Included here are 10 point defects in crystals that contain gold, each with its maximum shift of a host atom, defect formation energy, outward shift of the neighbours and density of states near the Fermi level. The calculations were carried out in the unnamed plane-wave code at the r2SCAN level.

\begin{tabular}{lrrrrrr}
\hline
crystal & crystal structure & defect & max. shift of a host atom (Å) & defect formation energy (eV) & mean outward shift of neighbours (Å) & DOS within 0.4 eV of the Fermi level (states/eV per atom) \\
\hline
LaAu & Cmcm & La vacancy, −0.5\% biaxial strain in the (001) plane, cell of 23 atoms & 0.2 & 2.613 & 0.11 & 0.8 \\
AuPt7 & Fm-3m & Au-on-Pt antisite (next to 12 Pt), cell of 32 atoms & 0.0 & 0.332 & 0.02 & 1.2 \\
Au3Pt5 & I4/mmm & Pt-on-Au antisite (next to 4 Au and 8 Pt), cell of 32 atoms & 0.0 & -0.105 & -0.02 & 0.9 \\
NaAu2 & I4\_1/amd & Au vacancy, −0.5\% biaxial strain in the (001) plane, cell of 23 atoms & 0.1 & 0.455 & -0.02 & 0.3 \\
Th3Au4 & R-3 & Au vacancy (site 3 of 3), cell of 27 atoms & 0.4 & 2.063 & -0.04 & 0.9 \\
CuAuSn2 & P3m1 & Sn vacancy (site 2 of 6), cell of 35 atoms & 0.1 & 1.015 & -0.04 & 0.3 \\
Ag3Au & I4/mmm & Ag vacancy (site 1 of 2), cell of 31 atoms & 0.1 & 0.803 & -0.04 & 0.3 \\
Zr2Al3Au & R-3m & Au vacancy, cell of 47 atoms & 0.1 & 3.043 & -0.08 & 0.7 \\
Tl2Au & I4/mcm & Au vacancy, cell of 23 atoms & 0.1 & 0.233 & -0.09 & 0.4 \\
K2AuBr4 & P4/mmm & Br vacancy, cell of 27 atoms & 0.4 & 1.177 & -0.15 & 0.3 \\
\hline
\end{tabular}

In most cases, the entries with a larger maximum shift of a host atom are also those with a higher defect formation energy. One counter-example is the Br vacancy in K2AuBr4, whose maximum shift of a host atom of 0.4 Å is larger than the 0.1 Å of the Au vacancy in Zr2Al3Au. Even so, its defect formation energy is lower, at 1.177 eV compared with 3.043 eV. At 3.043 eV, the defect formation energy of the Au vacancy in Zr2Al3Au is the highest in the table, whereas that of the Pt-on-Au antisite in Au3Pt5, at −0.105 eV, is the lowest. Defect energies are given for neutral defects, with atoms exchanged with the pure elements.